# Computed bulk modulus, Debye temperature and Poisson's ratio of crystals that contain tungsten

For 14 crystals that contain tungsten, the table gives the bulk modulus, Debye temperature and Poisson's ratio. These values come from calculations with PET-OMAD-S, carried out in UPET 0.3.1.

| crystal | bulk modulus (GPa) | elastic Debye temperature (K) | Poisson's ratio |
|---|---|---|---|
| ZnWS4 (P2/c) | 24 | 190.37 | 0.28 |
| BaWO4 (I4_1/a) | 60 | 255.14 | 0.32 |
| CdHgW2O8 (P2) | 119 | 254.37 | 0.39 |
| WMo2O9 (Cmmm) | 169 | 626.89 | 0.24 |
| Nb3W (R-3m) | 178 | 237.22 | 0.40 |
| WSiGe (Cmmm) | 201 | 504.12 | 0.20 |
| WMoSi4 (C2/m) | 208 | 619.83 | 0.19 |
| W4Si7Ge (Imm2) | 211 | 552.55 | 0.19 |
| W2MoO9 (P-3m1) | 227 | 614.63 | 0.27 |
| Ta2PtW (Ama2) | 247 | 288.92 | 0.34 |
| WMo (Cmmm) | 278 | 356.71 | 0.33 |
| W3SiO8 (Immm) | 288 | 464.63 | 0.36 |
| HfTaWC3 (Imm2) | 295 | 460.47 | 0.30 |
| TaWMo2N4 (Pmm2) | 337 | 526.13 | 0.31 |

On the whole, crystals with a higher Poisson's ratio have a lower Debye temperature, though there are exceptions. W3SiO8 does not fit this tendency: its Poisson's ratio is higher than that of ZnWS4 (0.36 against 0.28), yet its Debye temperature is higher (464.63 K against 190.37 K). No crystal in the table exceeds WMo2O9 in Debye temperature, which reaches 626.89 K there, and none falls below ZnWS4, at 190.37 K.

Calculations of this kind do not show whether all of these crystals can be made, and some of them exist only on paper.